Calculated lattice parameter c and band gap of crystals of space group P4mm that contain selenium

The calculations cover 6 crystals of space group P4mm that contain selenium. They were run with PBEsol in SIESTA 5.4.2. The table collects the resulting lattice parameter c and band gap. The calculations treat all these crystals alike. They do not reveal whether each can be made. Some exist only on paper.

| crystal | c (Å) | band gap (eV) |
|---|---|---|
| Rb2Cu2TeSe | 7.8216 | 0.456 |
| Cu2Ag2TeSe | 6.1986 | 0.000 |
| Na2Cu2TeSe | 6.9248 | 0.317 |
| K2Cu2TeSe | 7.5109 | 0.564 |
| Re2MoSeO12 | 7.9871 | 0.000 |
| Li2Cu2TeSe | 6.3767 | 0.869 |

Re2MoSeO12 has the largest lattice parameter c here, 7.9871 Å. Cu2Ag2TeSe has the smallest, 6.1986 Å. For these crystals, the band gap and the lattice parameter c appear unrelated. In Li2Cu2TeSe 6.3767 Å, Na2Cu2TeSe 6.9248 Å, K2Cu2TeSe 7.5109 Å, Rb2Cu2TeSe 7.8216 Å, one element moves down its group. At each step the lattice parameter c increases.